Calculated band gap, surface energy and mean nearest-neighbour distance for films that contain phosphorus

This table holds calculated band gap, surface energy and mean nearest-neighbour distance for 10 films that contain phosphorus. The method was r2SCAN, and the program VASP 6.6.1.

```
crystal           crystal structure    film  band gap (eV)  surface energy (J/m²)  mean nearest-neighbour distance (Å)
BP(110)                 zinc blende   4.8 Å           0.00                    2.1                                1.922
GaIn2P3(010)                   Imm2   6.1 Å           0.91                    0.8                                2.446
ZnSiAsP(010)                     Cc   3.9 Å           1.52                    0.7                                2.248
Al4SbAs2P(11-20)               P3m1   6.1 Å           0.99                    0.7                                2.420
AlGeP(11-20)                   P3m1   9.8 Å           0.57                    1.1                                2.357
CrP2(100)                      C2/m  10.6 Å           0.00                    1.5                                2.303
Al4InSb4P(100)                  I-4  14.4 Å           0.66                    1.0                                2.575
Mg2PCl(11-20)                 P-6m2   9.0 Å           2.34                    0.2                                2.566
Al4PN3(11-20)                  P3m1   8.2 Å           1.42                    1.0                                1.901
TaP(110)                     I4_1md   5.9 Å           0.00                    2.4                                2.459
```

The mean nearest-neighbour distance does not follow the surface energy in any evident way here. Among these crystals the mean nearest-neighbour distance is largest for Al4InSb4P(100) (2.575 Å) and smallest for Al4PN3(11-20) (1.901 Å).